Computed densities of states near the Fermi level for a set of crystals that contain silicon

Calculations with TPSS in VASP 6.6.1 supply the densities of states near the Fermi level of the 7 crystals that contain silicon gathered in the following table. Prior to the calculations, PBE was used to relax the crystal structures. The mean atomic mass is given by the chemical formula alone and was not calculated.

```
crystal     structure  DOS within 0.2 eV of the Fermi level (states/eV per atom)  mean atomic mass (u)
Co5Si3Ge2      P4/mmm                                                       0.48                  52.4
TiSi2            Fddd                                                       0.37                  34.7
NiPdSi2        P2_1/m                                                       0.35                  55.3
GaCu2Ag4Si       R-3m                                                       0.28                  82.0
PdPtSi2        Pmn2_1                                                       0.27                  89.4
PdIrSi2        P2_1/m                                                       0.24                  88.7
CoPt2Si6        P-3m1                                                       0.18                  68.6
```

- Broadly, the density of states near the Fermi level and the mean atomic mass move in opposite directions, with some exceptions.
- Against this tendency, PdPtSi2 has a higher density of states near the Fermi level than CoPt2Si6 (0.27 states/eV per atom against 0.18 states/eV per atom) but a higher mean atomic mass (89.4 u against 68.6 u).
- The density of states near the Fermi level ranges from 0.18 states/eV per atom for CoPt2Si6 to 0.48 states/eV per atom for Co5Si3Ge2.